Calculated mean nearest-neighbour distance and formation energy for crystals of space group P-3m1

Using UPET 0.3.1 at the PET-OMat-S level, we calculated the mean nearest-neighbour distance and formation energy of 7 crystals of space group P-3m1. The values are listed below. The mean atomic mass is not a result of the calculations. It follows directly from the chemical formula.

| crystal | mean atomic mass (u) | mean nearest-neighbour distance (Å) | formation energy (eV/atom) |
|---|---|---|---|
| ZrRu5N6 | 56.7 | 2.12 | 0.244 |
| WMo5N6 | 62.3 | 2.17 | -0.453 |
| Al2HgC2 | 55.7 | 2.18 | 0.491 |
| Hf2SeN2 | 92.8 | 2.29 | -1.708 |
| FeCo2 | 57.9 | 2.48 | 0.042 |
| BaSr2S3 | 68.1 | 3.08 | -2.121 |
| NaLiHg2Te2 | 114.4 | 3.13 | -0.358 |

The mean atomic mass and the mean nearest-neighbour distance broadly move together. A crystal with a higher mean atomic mass will usually have a larger mean nearest-neighbour distance, though not always. The trend does not hold everywhere. Compare ZrRu5N6 and Al2HgC2, with a mean atomic mass of 56.7 u and 55.7 u respectively. Although ZrRu5N6 has the higher mean atomic mass, its mean nearest-neighbour distance of 2.12 Å is smaller than the 2.18 Å found for Al2HgC2. The mean nearest-neighbour distance ranges from 2.12 Å for ZrRu5N6 to 3.13 Å for NaLiHg2Te2.